# Computed band gaps for crystals of space group Pm that contain nitrogen

The table below collects the band gaps for 9 crystals of space group Pm that contain nitrogen, computed with AM05 in Quantum ESPRESSO 7.5. One thing to keep in mind is that the structures were relaxed beforehand with a different method, PBE. The mean atomic mass column isn't a calculated result, since it simply follows from the formula.

```
crystal       band gap (eV)  mean atomic mass (u)
Ge3P2N2                0.00                 43.98
Pb3P2N2                0.00                101.65
Si2GeSn3N8             1.21                 42.64
ZrSi2GeSn2N8           1.29                 40.68
Zr2Si2GeSnN8           1.74                 38.72
Zr3Si2GeN8             1.77                 36.75
Al2InBN4               1.92                 29.45
Si2Ge3SnN8             1.94                 36.06
Al2GaBN4               3.49                 23.82
```

On the whole, mean atomic mass and band gap pull in opposite directions, in the sense that crystals whose mean atomic mass is higher mostly have a smaller band gap. Not every pair fits. With 36.06 u, Si2Ge3SnN8 has a higher mean atomic mass than Al2InBN4 (29.45 u), and still its band gap of 1.94 eV is larger than that of Al2InBN4, 1.92 eV.